Please find below the band gaps of 10 crystals that contain barium, which I calculated with HISS in the unnamed plane-wave code. The structures were not relaxed in these calculations but had been relaxed with HSE06 before. The column for mean atomic mass requires no calculation, since it follows from the formula.

| crystal | band gap (eV) | mean atomic mass (u) |
|---|---|---|
| BaSrPb2O6 (Imm2) | 1.230 | 73.5 |
| Ba2ZnAsN (P2_1/m) | 1.605 | 85.8 |
| Ba3ZnN2O (P4/mmm) | 1.618 | 74.5 |
| BaSrGe2O6 (Fm-3m) | 2.521 | 46.6 |
| BaTiS4 (C2/c) | 2.687 | 52.2 |
| Ba2GaIn3O8 (P3) | 3.932 | 58.3 |
| Ba2Al3InO8 (P3) | 5.410 | 42.7 |
| Ba2Sc3GaO8 (P3) | 5.511 | 43.4 |
| Ba2ScAl3O8 (P3) | 6.078 | 37.8 |
| BaMoO4 (I4_1/a) | 6.473 | 49.5 |

- At 6.473 eV, the band gap of BaMoO4 is the largest in the table. That of BaSrPb2O6, at 1.230 eV, is the smallest.
- The mean atomic mass and the band gap tend to move in opposite directions: crystals with a higher mean atomic mass mostly show a smaller band gap.
- This does not hold for BaMoO4 and Ba2Al3InO8. The mean atomic mass of BaMoO4 is higher, at 49.5 u against 42.7 u, but its band gap is larger, at 6.473 eV against 5.410 eV.
- The tendency does not hold for Ba2GaIn3O8 and BaSrGe2O6 either. Of these two, Ba2GaIn3O8 has the higher mean atomic mass (58.3 u versus 46.6 u), and yet its band gap of 3.932 eV is larger than that of BaSrGe2O6, which is 2.521 eV.